## Ionisation energy, electron affinity and minimum direct gap of films with (11-20) faces

Here we give the ionisation energy, electron affinity and minimum direct gap of 17 films with (11-20) faces. The values come from LDA calculations in VASP.

| crystal | crystal structure | film | ionisation energy (eV) | electron affinity (eV) | minimum direct gap (eV) |
|---|---|---|---|---|---|
| In4As3N(11-20) | R3m | 6.1 Å | 5.103 | 4.71 | 0.550 |
| InN(11-20) | wurtzite | 7.0 Å | 5.607 | 5.11 | 0.616 |
| InBAs2(11-20) | R3m | 7.5 Å | 4.996 | 4.57 | 0.616 |
| Li3Sb(11-20) | P6_3/mmc | 4.6 Å | 3.615 | 2.80 | 0.811 |
| GaSb(11-20) | wurtzite | 10.7 Å | 4.881 | 4.08 | 1.012 |
| Y2ScInN4(11-20) | R-3m | 6.7 Å | 3.846 | 2.81 | 1.039 |
| Pb2TeSe(11-20) | R-3m | 4.4 Å | 4.906 | 3.73 | 1.235 |
| Si(11-20) | P6_3/mmc | 11.4 Å, H-capped | 4.741 | 3.73 | 1.259 |
| Ga2InSbAs2(11-20) | P3m1 | 4.2 Å | 5.219 | 3.95 | 1.505 |
| ScInCdO4(11-20) | R3m | 6.8 Å | 5.915 | 4.27 | 1.676 |
| ZnCdSe2(11-20) | R3m | 4.1 Å | 5.927 | 3.88 | 2.043 |
| ScAlN2(11-20) | R3m | 6.5 Å | 4.598 | 2.55 | 2.045 |
| MgZn4S5(11-20) | R3m | 7.6 Å | 6.226 | 3.68 | 2.549 |
| Zn2SeS(11-20) | P3m1 | 3.8 Å | 6.156 | 3.38 | 2.775 |
| NaLuS2(11-20) | R-3m | 3.8 Å | 5.966 | 2.98 | 2.985 |
| K2BrCl(11-20) | R-3m | 6.6 Å | 5.729 | 1.87 | 3.855 |
| NaYF4(11-20) | – | 8 Å, Y at the surface | 7.716 | 1.60 | 6.121 |

Of all crystals here, NaYF4(11-20) has the largest minimum direct gap. Its value is 6.121 eV. The smallest minimum direct gap belongs to In4As3N(11-20), with 0.550 eV. As a rule, the electron affinity is smaller where the minimum direct gap is larger. The rule does not always hold.

Li3Sb(11-20) and ZnCdSe2(11-20) are a counterexample. With 2.043 eV against 0.811 eV, ZnCdSe2(11-20) has the larger minimum direct gap. But its electron affinity is larger: 3.88 eV, against 2.80 eV for Li3Sb(11-20). Of the crystals here, 6 contain indium. For them the mean minimum direct gap is 1.000 eV, against 2.426 eV for the others.